We look at 10 crystals that contain germanium in this table. The band gap and effective electron mass were calculated with r2SCAN, using the unnamed code. Before these calculations, the structures had been relaxed with PBE. Unlike the other columns, the mean atomic mass depends only on the formula.

```
crystal      structure  mean atomic mass (u)  band gap (eV)  electron mass (mₑ)
Ge2SnN4            R3m                  45.7           1.08                0.13
Ge5SnN8             Pm                  42.4           1.72                0.21
HfGe5N8             Pm                  46.7           1.95                0.25
CaGe2O5            P-1                  33.2           3.03                0.35
Na4SiGeS4O2         Cm                  29.4           3.06                0.46
ZrHfGe2O8         C222                  45.2           3.34                0.55
Si3Ge3N8            Cc                  29.6           3.59                0.37
Na4SiGeO6           Cm                  24.1           3.83                0.46
Mg4SiGeO8          I-4                  23.3           4.23                0.39
Y2SiGeO7            Cm                  35.5           4.99                0.48
```

Crystals with a larger band gap tend to have a larger effective electron mass as well. The tendency does not always hold. For Mg4SiGeO8 the band gap is 4.23 eV, for ZrHfGe2O8 it is 3.34 eV. The effective electron mass of Mg4SiGeO8 is 0.39 mₑ, which is smaller than the 0.55 mₑ of ZrHfGe2O8. The same happens with Si3Ge3N8 and Na4SiGeS4O2. Si3Ge3N8 has a larger band gap than Na4SiGeS4O2 (3.59 eV vs. 3.06 eV). But the effective electron mass of Si3Ge3N8 is smaller: 0.37 mₑ vs. 0.46 mₑ. The 6 crystals that contain oxygen have a mean effective electron mass of 0.45 mₑ. For the others the mean is 0.24 mₑ. A calculated crystal is not always a real one. Calculations of this kind do not show whether all of these can be made, and some exist only on paper.